Computed density, volume per atom and electronic permittivity for crystals that contain hafnium

For 8 crystals that contain hafnium, the table lists the density, volume per atom and electronic permittivity as computed with PBEsol. I ran all calculations in the unnamed plane-wave code.

```
crystal    structure  density (g/cm³)  volume per atom (Å³)  electronic relative permittivity
HfSi5N8         R-3m              5.6                  9.17                              6.33
Zr2HfN4        I-42d              6.4                 15.42                              7.14
ZrHfTi2O8       Amm2              6.6                 10.35                              6.82
HfTi3O8         Amm2              5.6                 11.08                              5.87
HfSi4C5          I-4              5.2                 11.28                              9.60
Ba2HfPbO6       I4/m              8.4                 14.89                              5.27
ZrHfSn2O8       Pmm2              4.3                 20.45                              3.09
MgHfAl2O6         R3              6.0                  9.72                              3.81
```

I find no clear relation between the density and the volume per atom in this set. To convert, I use the relation that density equals mean atomic mass over volume per atom. For masses in u and volumes in Å³, the factor 1.6605 gives the result in g/cm³.